Computed ionisation energy, electron affinity and band gap for films that contain chlorine

For each of 15 films that contain chlorine, the table gives the ionisation energy, electron affinity and band gap, computed with HSE06@PBE using the GPAW 26.7.0 code. The crystal structures had already been relaxed with LDA before these calculations were made.

<table>
<tr><th>crystal</th><th>crystal structure</th><th>film</th><th>ionisation energy (eV)</th><th>electron affinity (eV)</th><th>band gap (eV)</th></tr>
<tr><td>Os2P2NCl(010)</td><td>Pc</td><td>5.6 Å</td><td>5.32</td><td>4.62</td><td>0.703</td></tr>
<tr><td>Ba2PCl(11-20)</td><td>R-3m</td><td>11.4 Å</td><td>3.39</td><td>1.92</td><td>1.466</td></tr>
<tr><td>Zn3Hg3Cl2F10(100)</td><td>–</td><td>10 Å, Cl at the surface</td><td>7.93</td><td>5.93</td><td>2.001</td></tr>
<tr><td>KAuCl4(100)</td><td>I4/mcm</td><td>10.6 Å</td><td>7.97</td><td>5.05</td><td>2.924</td></tr>
<tr><td>Cs2TeCl6(111)</td><td>Fm-3m</td><td>17.4 Å</td><td>6.43</td><td>3.19</td><td>3.248</td></tr>
<tr><td>CsICl2(11-20)</td><td>R-3m</td><td>12.0 Å</td><td>6.46</td><td>3.18</td><td>3.277</td></tr>
<tr><td>Cs2GeCl6(111)</td><td>Fm-3m</td><td>11.4 Å</td><td>7.51</td><td>3.93</td><td>3.580</td></tr>
<tr><td>Li2LuCl5(100)</td><td>I4/m</td><td>4.0 Å</td><td>7.72</td><td>4.13</td><td>3.596</td></tr>
<tr><td>K2BrCl(10-10)</td><td>R-3m</td><td>3.8 Å</td><td>6.30</td><td>1.86</td><td>4.439</td></tr>
<tr><td>K2ICl(11-20)</td><td>R-3m</td><td>11.4 Å</td><td>6.02</td><td>1.32</td><td>4.695</td></tr>
<tr><td>PbClF(100)</td><td>P4/nmm</td><td>8.0 Å</td><td>7.31</td><td>2.50</td><td>4.802</td></tr>
<tr><td>Na2BrCl(11-20)</td><td>R-3m</td><td>11.9 Å</td><td>6.93</td><td>1.68</td><td>5.257</td></tr>
<tr><td>CsCl(110)</td><td>CsCl type</td><td>8.4 Å</td><td>6.41</td><td>0.78</td><td>5.631</td></tr>
<tr><td>YClO(101)</td><td>P4/nmm</td><td>13.2 Å</td><td>7.32</td><td>1.59</td><td>5.734</td></tr>
<tr><td>RbGaClF3(100)</td><td>–</td><td>7 Å, Cl at the surface</td><td>9.22</td><td>2.39</td><td>6.826</td></tr>
</table>

The electron affinity and the band gap pull in opposite directions for most of these crystals, a larger electron affinity generally coming with a smaller band gap. The trend is not without exceptions. The electron affinity of Li2LuCl5(100) is larger than that of Ba2PCl(11-20), 4.13 eV compared with 1.92 eV, but the band gap of Li2LuCl5(100) is larger: 3.596 eV against 1.466 eV. RbGaClF3(100) and K2ICl(11-20) break the pattern too: RbGaClF3(100) has the larger electron affinity (2.39 eV against 1.32 eV), yet its band gap, at 6.826 eV, is larger than that of K2ICl(11-20) (4.695 eV).